**Net spin moment per atom and mean nearest-neighbour distance of films that contain copper**

Listed below are 11 films that contain copper together with their net spin moment per atom and mean nearest-neighbour distance. These values were obtained from calculations with PBE performed in VASP 6.6.1.

```
crystal         crystal structure                     film  net moment per atom (μB)  mean nearest-neighbour distance (Å)
AlCoCu(110)          half-Heusler                    7.8 Å                     0.180                                 2.35
MnAlInCu(110)                P4mm                    6.3 Å                     0.761                                 2.62
Co3Cu(111)             Cu3Au type                    6.1 Å                     1.306                                 2.46
Ti2Cu5Au3(110)                  –  10 Å, Ti at the surface                     0.090                                 2.67
TiCoCu2(110)                 Pmmm                    6.5 Å                     0.230                                 2.41
CoCu2(0001)                 P-3m1                    6.3 Å                     0.520                                 2.52
NiCuAg(010)                     –   7 Å, Ag at the surface                     0.036                                 2.49
Co3NiCu(010)                 Imm2                    7.1 Å                     1.175                                 2.42
NiCuAuPt3(100)                  –   9 Å, Ni at the surface                     0.223                                 2.56
MnCuSe2(11-20)               R-3m                    7.4 Å                     1.000                                 2.38
Zn2CuO3(110)                    –  10 Å, Cu at the surface                     0.129                                 1.93
```

Ordering the crystals by mean nearest-neighbour distance did not bring their net spin moment per atom into any evident pattern. The net spin moment per atom was largest for Co3Cu(111), at 1.306 μB, and smallest for NiCuAg(010), at 0.036 μB. Although the mean nearest-neighbour distance of TiCoCu2(110), 2.41 Å, was close to that of Co3NiCu(010), 2.42 Å, their net spin moment per atom differed markedly, at 0.230 μB and 1.175 μB.